## Crystals that contain antimony: effective electron mass and band gap

The following table covers 10 crystals that contain antimony and gives their effective electron mass and band gap as calculated with SCAN in VASP 6.6.1. We relax all structures with r2SCAN before these calculations. We take the mean atomic mass from the formula. It is not a calculation result.

| crystal | structure | electron mass (mₑ) | mean atomic mass (u) | band gap (eV) |
|---|---|---|---|---|
| Al2In4SbAs5 | Cm | 0.037 | 84 | 0.404 |
| AlGa2SbAs2 | Cm | 0.056 | 73 | 0.745 |
| AlIn3SbP3 | Pmm2 | 0.075 | 73 | 0.557 |
| AlGa2Sb2P | P3m1 | 0.125 | 73 | 0.405 |
| Al2Ga5InSb2P6 | Fmm2 | 0.132 | 59 | 0.872 |
| Ge3Sb2Te3Se2S | Cm | 0.142 | 94 | 0.422 |
| K2TaSbO6 | P4/mmm | 0.247 | 48 | 1.185 |
| GaSbO4 | C2/m | 0.248 | 43 | 1.996 |
| Si2Sb3AsO14 | P3 | 0.476 | 36 | 2.471 |
| SiSbAsO7 | P6_3 | 0.494 | 34 | 2.896 |

The band gap and the effective electron mass mostly increase together across the table. Compare AlGa2SbAs2 and AlGa2Sb2P. The band gap of AlGa2SbAs2 is larger, 0.745 eV against 0.405 eV, yet its effective electron mass of 0.056 mₑ is smaller than the 0.125 mₑ of AlGa2Sb2P. Calculations of this kind do not show whether all of these crystals can be made, and some of them exist only on paper.